### Calculated maximum atomic spin moment and gap between filled and empty levels of point defects in crystals that contain sulfur

For 8 point defects in crystals that contain sulfur, we calculated the maximum atomic spin moment and gap between filled and empty levels with r2SCAN, using VASP 6.6.1. The results are collected in the table below.

```
crystal    crystal structure                              defect  max. spin moment of an atom (μB)  gap between filled and empty levels (eV)
Cr2CdS4               spinel         S vacancy, cell of 27 atoms                             3.153                                       0.9
AlAgS2                 I-42d          Hg-doped, cell of 32 atoms                             0.074                                       0.0
Li3NbS4                P-43m                            6.25% As                             0.329                                       0.0
ZnGa2S4                  I-4          Cl-doped, cell of 35 atoms                             0.324                                       0.6
AlPS4                    I-4  Al-on-P antisite, cell of 30 atoms                             0.277                                       0.5
InAg2BiS4             Pmn2_1          Hg-doped, cell of 32 atoms                             0.075                                       0.0
Zn3TeSeS                Imm2          In-doped, cell of 30 atoms                             0.237                                       0.0
ZnS              zinc blende          Co-doped, cell of 54 atoms                             2.437                                       1.9
```

Crystals with a larger gap between filled and empty levels mostly show a larger maximum atomic spin moment too, although not every pair need follow this. Compare the Al-on-P antisite in AlPS4 and Li3NbS4 with 6.25% As. The Al-on-P antisite in AlPS4 has the larger gap between filled and empty levels, 0.5 eV against 0.0 eV, yet the maximum atomic spin moment of the Al-on-P antisite in AlPS4, at 0.277 μB, is smaller than the 0.329 μB of Li3NbS4 with 6.25% As.